Calculated shear modulus and Debye temperature of crystals of four elements

The following table contains calculated shear modulus and Debye temperature for 15 crystals of four elements. All calculations used PET-OMat-S and were run in UPET 0.3.1.

```
crystal	structure	shear modulus (GPa)	elastic Debye temperature (K)
Mg3Zn3Cd2S8	Cmm2	22.90	304.49
Mg3HgTe2Se2	Pmmm	17.70	201.41
La2AlFeO6	R-3	90.87	532.17
Mn6GaInC2	R-3m	67.15	432.24
Mn3Co2RuGe6	Cmmm	85.22	450.12
Sc3AlGa4As8	Pm	15.91	221.45
AlInCdO4	R3m	43.33	388.09
InNi3AgBi	P3m1	25.27	207.08
Al5GaAs3P3	Cm	42.97	427.26
La6In2CN	Fm-3m	40.28	270.99
InTlCu2Se4	P222_1	19.25	200.35
GaIn5Sb5As	Cm	19.49	194.75
TiZnIn2N4	P-6m2	49.23	398.26
Th3Co3Sn2Pb	Amm2	45.36	240.08
ZnCd2HgSe4	Cm	17.28	187.41
```

On the whole, the Debye temperature tends to be higher where the shear modulus is higher. GaIn5Sb5As and Sc3AlGa4As8 provide a counterexample. The shear modulus of GaIn5Sb5As is higher (19.49 GPa against 15.91 GPa), but the Debye temperature of GaIn5Sb5As is lower (194.75 K against 221.45 K).

A comparison of Th3Co3Sn2Pb with Mg3Zn3Cd2S8 gives a further counter-example. Despite its higher shear modulus (45.36 GPa, against 22.90 GPa for Mg3Zn3Cd2S8), Th3Co3Sn2Pb shows a Debye temperature of 240.08 K, which is lower than the value of 304.49 K obtained for Mg3Zn3Cd2S8. The values of Debye temperature span the interval between 187.41 K, for ZnCd2HgSe4, and 532.17 K, for La2AlFeO6.